The values of band gaps shown here for 8 crystals that contain oxygen come from MS2 calculations carried out in VASP. For the structures, we used geometries relaxed with PBEsol. No calculation is needed for the mean atomic mass, which is fixed by the chemical formula.

```
crystal    structure  mean atomic mass (u)  band gap (eV)
SiO2            Cmce                  20.0            5.8
ZrO2        P4_2/nmc                  41.1            4.4
Si2GeSnO8       Pmmm                  31.3            2.7
SrSn2PbO6     P4/mmm                  62.8            1.9
GaAg3O3          R32                  63.0            0.0
Ba2NbVO6      P4/mmm                  51.5            0.0
AlAgO2          P3m1                  41.7            0.0
KLaHfBiO6      F-43m                  66.1            0.0
```

A higher mean atomic mass tends to go with a smaller band gap, although not in every case. One exception is SrSn2PbO6 against AlAgO2: SrSn2PbO6 has the higher mean atomic mass (62.8 u against 41.7 u), yet its band gap is larger, at 1.9 eV compared with 0.0 eV.